This table covers 8 crystals of space group P3m1 that contain platinum. The columns give mean nearest-neighbour distance and bulk modulus, calculated with PET-MAD-S 1.6 in UPET 0.3.1. The mean atomic mass follows directly from the formula. It was not calculated.

| crystal | mean atomic mass (u) | mean nearest-neighbour distance (Å) | bulk modulus (GPa) |
|---|---|---|---|
| Al2CuPt | 78.15 | 2.51 | 123.7 |
| Ti2AlPt | 79.45 | 2.69 | 128.9 |
| La2Al3Ga3Pd3Pt | 90.19 | 2.71 | 99.3 |
| La2Al3Ga3PdPt3 | 104.97 | 2.71 | 104.8 |
| InAuPtSn | 156.40 | 2.75 | 89.4 |
| PdPtPbSb | 157.62 | 2.76 | 98.6 |
| AuPt3Sn2Bi2 | 179.70 | 2.76 | 95.6 |
| Au3PtSn2Bi2 | 180.17 | 2.81 | 81.6 |

The bulk modulus is highest for Ti2AlPt (128.9 GPa) and lowest for Au3PtSn2Bi2 (81.6 GPa). A higher bulk modulus mostly goes with a smaller mean nearest-neighbour distance. PdPtPbSb and InAuPtSn break the trend. The bulk modulus is higher for PdPtPbSb (98.6 GPa) than for InAuPtSn (89.4 GPa). The mean nearest-neighbour distance is larger for PdPtPbSb (2.76 Å) than for InAuPtSn (2.75 Å). For the 4 crystals that contain aluminium, the bulk modulus averages 114.2 GPa. For the remaining crystals it averages 91.3 GPa.